This section collects the surface energy and density of states near the Fermi level of 6 films that contain ruthenium. Every value was obtained from PBEsol calculations carried out in GPAW 26.7.0.

| crystal | crystal structure | film | surface energy (J/m²) | DOS within 0.2 eV of the Fermi level (states/eV per atom) |
|---|---|---|---|---|
| NiRuSiGe(001) | P2_1 | 13.9 Å | 2.250 | 0.46 |
| Al4CoRh2Ru(110) | P4mm | 8.3 Å | 2.317 | 0.64 |
| ZrRuP(001) | Pnma | 14.6 Å | 2.627 | 0.76 |
| TiAlRu2(110) | P4/mmm | 6.4 Å | 2.669 | 0.87 |
| RuP(100) | Pnma | 5.5 Å | 2.541 | 1.10 |
| RuRe(10-10) | R-3m | 5.5 Å | 3.377 | 1.20 |

On the whole, the surface energy follows the density of states near the Fermi level, with crystals of higher density of states near the Fermi level mostly showing a higher surface energy. The trend does not hold for every pair. For RuP(100) the density of states near the Fermi level is 1.10 states/eV per atom, higher than the 0.76 states/eV per atom of ZrRuP(001), but the surface energy of RuP(100) is 2.541 J/m², which is lower than the 2.627 J/m² found for ZrRuP(001). At 1.20 states/eV per atom, the density of states near the Fermi level of RuRe(10-10) is highest among these crystals, and at 0.46 states/eV per atom, that of NiRuSiGe(001) is lowest.